The following table presents the band gaps of 13 crystals of space group P6_3/mmc, as calculated with r2SCAN using VASP. The mean atomic mass follows from the formula of each compound and is included for reference, not as a calculated result.

```
crystal  band gap (eV)  mean atomic mass (u)
BeS                4.5                    21
KF                 6.0                    29
KCl                5.3                    37
KBr                4.8                    60
CsH                3.2                    67
RbBr               4.7                    83
KI                 4.3                    83
Y2Sn               0.0                    99
Cd                 0.0                   112
Sb                 0.0                   122
BiSe2              0.0                   122
Au                 0.0                   197
Tl                 0.0                   204
```

The series KF 6.0 eV, KCl 5.3 eV, KBr 4.8 eV, KI 4.3 eV, in which one element is exchanged for heavier members of its group, shows a band gap that decreases at each step. The table shows a tendency for the band gap to decrease as the mean atomic mass increases, such that crystals with a higher mean atomic mass mostly have a smaller band gap. A counterexample is provided by KCl and BeS. With a mean atomic mass of 37 u, KCl exceeds the 21 u of BeS in this respect, yet its band gap is larger: 5.3 eV, as opposed to 4.5 eV for BeS. A comparison of averages gives a mean band gap of 5.1 eV for the 4 crystals that contain potassium, against 1.4 eV for all other entries.